Listed below are the calculated density of states near the Fermi level and work function of 6 films that contain molybdenum. All values come from PBEsol calculations carried out in GPAW with local orbitals. All calculations use crystal structures that had previously been relaxed with r2SCAN.

```
crystal	crystal structure	film	DOS within 0.2 eV of the Fermi level (states/eV per atom)	work function (eV)
MoAsP(010)	Cmc2_1	22.9 Å	0.3	4.772
LiMoC2(11-20)	R-3m	9.2 Å	0.4	4.625
W2MoSi4Ge2(010)	C2/m	9.1 Å	0.5	4.491
WMoSi3Ge(010)	Amm2	6.8 Å	0.7	4.385
MoSiGe(010)	Fdd2	4.4 Å	0.8	4.467
Nb2MoSi6(001)	C222	6.5 Å	0.9	4.036
```

On the whole, a larger work function goes together with a lower density of states near the Fermi level in this table. An exception is found in MoSiGe(010) and WMoSi3Ge(010): although the work function of MoSiGe(010) is larger (4.467 eV against 4.385 eV), its density of states near the Fermi level is higher than that of WMoSi3Ge(010) (0.8 states/eV per atom against 0.7 states/eV per atom).